Linear thermal expansion coefficient at 300 K and elastic constant C44 for a set of crystals of two elements

The table lists the linear thermal expansion coefficient at 300 K and elastic constant C44 of 9 crystals of two elements. All values were calculated with PET-OMAD-S in UPET.

```
crystal   structure  linear thermal expansion at 300 K (×10⁻⁶/K)  C44 (GPa)
BeCl2        P3_121                                         23.0       18.6
AuSn      NiAs type                                         16.0       26.4
SnTe            R3m                                         14.6       42.9
TiZn3    Cu3Au type                                         18.4       76.0
Ni2B         I4/mcm                                         10.1       89.0
W3Si          Pm-3n                                          5.8      100.4
TaO           Pm-3m                                          5.4      122.8
Ta3B2        P4/mbm                                          5.8      179.7
CO2        P4_32_12                                          6.9      198.0
```

CO2 has the highest elastic constant C44 in the table, 198.0 GPa. The lowest elastic constant C44 belongs to BeCl2, at 18.6 GPa. The linear thermal expansion coefficient at 300 K mostly runs against the elastic constant C44. A higher elastic constant C44 usually comes with a smaller linear thermal expansion coefficient at 300 K. Compare CO2 with TaO. With 198.0 GPa against 122.8 GPa, CO2 has the higher elastic constant C44. Its linear thermal expansion coefficient at 300 K, however, is larger, at 6.9 ×10⁻⁶/K against 5.4 ×10⁻⁶/K.